**Computed defect formation energy, outward shift of the neighbours and density of states near the Fermi level for a set of silicon vacancies**

For 10 silicon vacancies, the defect formation energy, outward shift of the neighbours and density of states near the Fermi level were calculated with r2SCAN using the unnamed plane-wave code, and the results are collected in the following table.

| crystal | crystal structure | defect | defect formation energy (eV) | mean outward shift of neighbours (Å) | DOS within 0.4 eV of the Fermi level (states/eV per atom) |
|---|---|---|---|---|---|
| Ti4Ni3PtSi4 | Pm | Si vacancy (site 1 of 4), cell of 23 atoms | 3.96 | -0.1 | 0.618 |
| ZrNiRuSi2 | I-4m2 | Si vacancy, cell of 24 atoms | 3.17 | -0.2 | 0.541 |
| W2MoSi6 | C2/m | Si vacancy (next to 5 Si and 5 W), cell of 26 atoms | 2.90 | 0.0 | 0.333 |
| HfTiSi4 | F222 | Si vacancy (14-fold site), cell of 35 atoms | 2.15 | 0.0 | 0.380 |
| CoSi2 | fluorite | Si vacancy, cell of 23 atoms | 2.07 | 0.0 | 0.406 |
| LaIrSi3 | I4mm | Si vacancy (5-fold site), cell of 24 atoms | 1.83 | 0.2 | 0.302 |
| SrAg2Si2 | I4/mmm | Si vacancy, cell of 24 atoms | 1.44 | 0.1 | 0.332 |
| LiRh2Si2 | P4/mbm | Si vacancy, cell of 29 atoms | 1.06 | -0.1 | 0.240 |
| Pd2Si | Pnma | Si vacancy, cell of 23 atoms | -0.07 | 0.0 | 0.270 |
| TiNbSi4 | Amm2 | Si vacancy (site 2 of 4), cell of 29 atoms | -0.36 | -0.1 | 0.307 |

In these crystals, a higher defect formation energy generally goes along with a higher density of states near the Fermi level. Comparing the Si vacancy in W2MoSi6 with the Si vacancy in CoSi2 shows a departure from the tendency: the Si vacancy in W2MoSi6 has the higher defect formation energy (2.90 eV versus 2.07 eV) but the lower density of states near the Fermi level (0.333 states/eV per atom versus 0.406 states/eV per atom).

The Si vacancy in LiRh2Si2 and the Si vacancy in TiNbSi4 also go against the tendency. Although the defect formation energy of the Si vacancy in LiRh2Si2 is higher (1.06 eV compared with -0.36 eV for the Si vacancy in TiNbSi4), its density of states near the Fermi level of 0.240 states/eV per atom is lower than the 0.307 states/eV per atom found for the Si vacancy in TiNbSi4. The two ends of the range in density of states near the Fermi level are marked by the Si vacancy in Ti4Ni3PtSi4, with 0.618 states/eV per atom, and by the Si vacancy in LiRh2Si2, with 0.240 states/eV per atom.

The energies listed are for neutral defects, where atoms are exchanged with the pure elements.